Crystals with the rutile structure and their calculated volume per atom, formation energy and lattice parameter c

For 13 crystals with the rutile structure, the table reports volume per atom, formation energy and lattice parameter c as obtained from calculations with PBEsol. These calculations were carried out in GPAW.

```
crystal  volume per atom (Å³)  formation energy (eV/atom)  c (Å)
SiO2                     7.96                     −2.7258  2.693
TaO2                    11.70                     −2.6343  2.861
NbO2                    11.59                     −2.6227  2.884
MoO2                    11.21                     −1.7986  3.156
SnO2                    12.12                     −1.7657  3.206
GeO2                     9.48                     −1.7606  2.893
SbO2                    13.50                     −1.2384  3.343
CdCl2                   24.71                     −1.1153  3.892
PdF2                    13.52                     −0.9981  3.460
TeO2                    14.24                     −0.8926  3.374
RhO2                    10.37                     −0.8172  3.096
WS2                     18.00                     −0.4924  3.168
TiH2                     7.70                     −0.3517  3.155
```

CdCl2 shows the largest volume per atom in the table, with 24.71 Å³. TiH2 lies at the other end, with 7.70 Å³. The data show a tendency for the lattice parameter c and the volume per atom to move together. A crystal with a larger lattice parameter c mostly has a larger volume per atom.

The trend does not hold for TiH2 relative to TaO2. The lattice parameter c is larger for TiH2 (3.155 Å) than for TaO2 (2.861 Å). The volume per atom of TiH2 (7.70 Å³) is nonetheless smaller than that of TaO2 (11.70 Å³). A similar lattice parameter c does not imply a similar volume per atom. WS2 and TiH2 have lattice parameters c of 3.168 Å and 3.155 Å but volumes per atom of 18.00 Å³ and 7.70 Å³. The series SiO2 7.96 Å³, GeO2 9.48 Å³, SnO2 12.12 Å³ differs only in one element, taken from successive rows of one group. Along it, the volume per atom increases at each step. Crystals that contain oxygen number 9 in this table. Their mean volume per atom is 11.35 Å³, compared with 15.98 Å³ for the others.